Calculations with PET-OMat-S in UPET 0.3.1 give the mean nearest-neighbour distances of the 9 crystals that contain nickel listed in the table below. The mean atomic mass in the table is not a result of the calculations. It follows directly from the formula.

```json
[
  {"crystal": "TiNiSn", "structure": "half-Heusler", "mean atomic mass (u)": 75.09, "mean nearest-neighbour distance (Å)": 2.57},
  {"crystal": "Ta4CoNi", "structure": "I422", "mean atomic mass (u)": 140.24, "mean nearest-neighbour distance (Å)": 2.57},
  {"crystal": "In5Ni6Cu", "structure": "Pmm2", "mean atomic mass (u)": 82.48, "mean nearest-neighbour distance (Å)": 2.56},
  {"crystal": "MnFe3Ni4", "structure": "I4/mmm", "mean atomic mass (u)": 57.16, "mean nearest-neighbour distance (Å)": 2.51},
  {"crystal": "Ni5Ir3Si6Ge2", "structure": "Pm", "mean atomic mass (u)": 73.99, "mean nearest-neighbour distance (Å)": 2.35},
  {"crystal": "NiPdSi2", "structure": "Pmc2_1", "mean atomic mass (u)": 55.32, "mean nearest-neighbour distance (Å)": 2.35},
  {"crystal": "Ni3PtSi2Ge2", "structure": "Pm", "mean atomic mass (u)": 71.57, "mean nearest-neighbour distance (Å)": 2.35},
  {"crystal": "Ni2P", "structure": "Pnma", "mean atomic mass (u)": 49.45, "mean nearest-neighbour distance (Å)": 2.22},
  {"crystal": "LiNiO2", "structure": "I4_1/amd", "mean atomic mass (u)": 24.41, "mean nearest-neighbour distance (Å)": 1.96}
]
```

As a broad tendency, the crystals with the higher mean atomic mass are also those with the larger mean nearest-neighbour distance, but the tendency admits exceptions. One departure from the rule is found in Ni5Ir3Si6Ge2, whose mean atomic mass of 73.99 u is higher than the 57.16 u of MnFe3Ni4, while its mean nearest-neighbour distance of 2.35 Å is smaller than the 2.51 Å of MnFe3Ni4.